**Computed gap between filled and empty levels and maximum atomic spin moment for a set of point defects in crystals that contain nitrogen**

Listed below are 9 point defects in crystals that contain nitrogen and their gap between filled and empty levels and maximum atomic spin moment, each computed in VASP with r2SCAN.

| crystal | crystal structure | defect | gap between filled and empty levels (eV) | max. spin moment of an atom (μB) |
|---|---|---|---|---|
| Si3N4 | I-43d | Al-doped, cell of 28 atoms | 0.00 | 0.070 |
| Sc4In3N7 | C2/m | 8.33% Pb | 0.08 | 0.217 |
| BeSiN2 | Pna2_1 | In-doped, cell of 32 atoms | 0.00 | 0.218 |
| Si5GeN8 | Pm | In-doped, cell of 28 atoms | 0.03 | 0.235 |
| Ge2N2O | Cmc2_1 | In-doped, cell of 40 atoms | 0.00 | 0.237 |
| SiGe5N8 | I-4 | N vacancy (next to 2 Ge and 1 Si), cell of 27 atoms | 0.31 | 0.251 |
| AlN | wurtzite | N interstitial, cell of 49 atoms | 1.11 | 0.427 |
| Ge3N4 | P6_3/m | 5.56% Ag | 0.21 | 0.646 |
| Mg2AlIN2 | I-4m2 | Co-doped, cell of 30 atoms | 1.55 | 2.490 |

Separating the 4 crystals that contain silicon from the others gives mean gaps between filled and empty levels of 0.08 eV and 0.59 eV, respectively. The gaps between filled and empty levels roughly follow the maximum atomic spin moments, with the larger gaps between filled and empty levels found mostly among the crystals of larger maximum atomic spin moment. Compare In-doped Ge2N2O and Sc4In3N7 with 8.33% Pb: the maximum atomic spin moment is larger for In-doped Ge2N2O (0.237 μB against 0.217 μB), whereas the gap between filled and empty levels of In-doped Ge2N2O is smaller (0.00 eV against 0.08 eV). This does not follow the tendency.